The table contains 13 crystals of three elements. For each crystal it shows the minimum optical phonon frequency, bulk modulus, elastic constant C13 and volume per atom, calculated with SevenNet-l3i5 in SevenNet.

```
crystal    structure  min. optical phonon at Γ (cm⁻¹)  bulk modulus (GPa)  C13 (GPa)  volume per atom (Å³)
TiNbN2          P3m1                           120.40              201.69        181                12.876
GaAlAs2        P-4m2                            94.15               62.65         49                23.796
Co2AuSn        P-6m2                            89.83              129.83         93                17.062
La2HC           R-3m                            82.43               53.84         34                20.028
Si7GeC8          R3m                            81.88              205.25         85                10.721
Al3CuAg         P3m1                            78.43               84.52         66                16.715
MnCrS2        P4/mmm                            64.98               75.51         40                16.155
Lu4Ti3O12        R-3                            56.82              158.87        100                11.309
BaCa4Si3      P4/mmm                            49.76               37.73         26                30.135
MgZn4S5          R3m                            43.64               66.60         41                20.785
Al2InSb3        P3m1                            31.95               41.96         28                32.252
Cd5Se4S          R3m                            24.54               46.35         33                29.157
CoIrSi      P6_3/mmc                           -86.66              280.15        215                12.374
```

CoIrSi has the highest bulk modulus, 280.15 GPa. BaCa4Si3 has the lowest, 37.73 GPa. In general, the bulk modulus is higher where the elastic constant C13 is higher, although there are exceptions. The tendency does not hold for GaAlAs2 and MnCrS2. For GaAlAs2, the elastic constant C13 is 49 GPa and the bulk modulus is 62.65 GPa. For MnCrS2, they are 40 GPa and 75.51 GPa. So GaAlAs2 has the higher elastic constant C13 but the lower bulk modulus. The mean bulk modulus is 174.38 GPa for the 3 crystals that contain silicon and 92.18 GPa for the crystals that do not.

When a phonon frequency in the table is negative, read it as imaginary. A structure with imaginary frequencies is not stable in the form in which it was computed.